Below are 14 crystals that contain palladium with their mean nearest-neighbour distance and degree of spin polarisation near the Fermi level, each calculated with PBEsol using VASP.

```
crystal	structure	mean nearest-neighbour distance (Å)	degree of spin polarisation (%)
Fe3Ni2Pd	C2/m	2.4598	56
Ho2ZnPd	P4/mmm	3.0073	82
Co3Pd3Si2Ge	Pm	2.3029	45
Mn3Pd	P-6m2	2.4389	8
Fe3PdB2	Fmm2	2.1798	19
FeNiPdPt	P2/m	2.6064	63
FePd	P-3m1	2.5940	68
ZnCo3PdPt3	P4mm	2.6144	64
FeAgPd2O4	C2/m	1.9379	27
Co2Ni3Pd2Pt	Pmm2	2.5322	74
Ni2AuPd	I-4m2	2.6252	76
Fe3Co3Pd	R3	2.4559	60
Fe2Pd	C2/c	2.5568	68
Fe3Pd	C2/m	2.5403	67
```

- At 3.0073 Å, the mean nearest-neighbour distance of Ho2ZnPd is the largest in the table. The smallest mean nearest-neighbour distance belongs to FeAgPd2O4, with 1.9379 Å.
- The degree of spin polarisation near the Fermi level and the mean nearest-neighbour distance mostly rise together: a higher degree of spin polarisation near the Fermi level usually comes with a larger mean nearest-neighbour distance.
- One exception involves Co2Ni3Pd2Pt and FeNiPdPt. The degree of spin polarisation near the Fermi level of Co2Ni3Pd2Pt (74 %) exceeds that of FeNiPdPt (63 %), while its mean nearest-neighbour distance (2.5322 Å) is smaller than that of FeNiPdPt (2.6064 Å).

Calculations of this kind do not show whether all of these crystals can be made. Some of them exist only on paper.